# Films with (11-20) faces, calculated minimum direct gap, mean nearest-neighbour distance, ionisation energy and electron affinity

The table lists 20 films with (11-20) faces with their minimum direct gap, mean nearest-neighbour distance, ionisation energy and electron affinity, calculated with PBEsol in Quantum ESPRESSO.

```
crystal             crystal structure                    film  minimum direct gap (eV)  mean nearest-neighbour distance (Å)  ionisation energy (eV)  electron affinity (eV)
Zn2BeS3(11-20)                   P3m1                   3.7 Å                     3.39                                 2.12                     6.4                    2.99
Al2O3(11-20)                      R3m                   4.5 Å                     3.09                                 1.77                     6.4                    3.55
KSbO3(11-20)                      R-3                   5.4 Å                     2.52                                 2.06                     6.2                    3.69
AlBN2(11-20)                     P3m1                   5.7 Å                     2.32                                 1.55                     5.1                    2.83
MgO2(11-20)                      R-3m                   7.9 Å                     2.30                                 1.66                     4.5                    2.27
Al3B5As2N10(11-20)                  –  7 Å, As at the surface                     2.01                                 1.61                     5.6                    3.60
Al3B5Sb2N10(11-20)                  –  7 Å, Sb at the surface                     1.96                                 1.62                     4.9                    2.96
Cd2SeS(11-20)                    P3m1                   8.4 Å                     1.69                                 2.51                     6.0                    4.28
GaTlAsP(11-20)                   P3m1                   4.1 Å                     1.67                                 2.39                     5.4                    3.83
GaIn3P4(11-20)                    R3m                   8.2 Å                     1.41                                 2.45                     5.3                    4.00
Cd2PI(11-20)                      R3m                   8.7 Å                     1.40                                 2.56                     5.3                    3.95
CdHgS2(11-20)                    P3m1                   8.3 Å                     1.33                                 2.48                     5.9                    4.56
ScAlN2(11-20)                    R-3m                   9.1 Å                     1.28                                 1.99                     3.8                    2.95
ZnSiN2(11-20)                     R3m                   9.2 Å                     1.20                                 1.76                     5.5                    4.26
CdO(11-20)                   wurtzite                   7.3 Å                     0.73                                 2.13                     6.0                    5.27
In2PN(11-20)                      R3m                   7.6 Å                     0.71                                 2.22                     5.2                    4.57
ZnHg4Se5(11-20)                   R3m                   8.5 Å                     0.70                                 2.54                     5.4                    4.67
Cd2Pb3Te4Se(11-20)               R-3m                   8.8 Å                     0.66                                 2.85                     4.8                    4.13
SiC3(11-20)                       R3m                   4.2 Å                     0.49                                 1.55                     4.7                    4.20
AlGa4As5(11-20)                   R3m                   6.0 Å                     0.46                                 2.44                     5.1                    4.92
```

The electron affinity of CdO(11-20), 5.27 eV, is the largest electron affinity in the table. At the other end stands MgO2(11-20) with 2.27 eV. The minimum direct gap and the electron affinity tend to move in opposite directions. Against the tendency, the electron affinity of KSbO3(11-20) is larger than that of ScAlN2(11-20) (3.69 eV against 2.95 eV), although KSbO3(11-20) has the larger minimum direct gap (2.52 eV against 1.28 eV). An exception is also observed between Zn2BeS3(11-20) and MgO2(11-20). With minimum direct gap values of 3.39 eV and 2.30 eV, the larger minimum direct gap belongs to Zn2BeS3(11-20). However, the electron affinity of Zn2BeS3(11-20) (2.99 eV) is larger than that of MgO2(11-20) (2.27 eV). A mean electron affinity of 3.13 eV is found for the 3 crystals that contain boron, against 4.01 eV for the rest.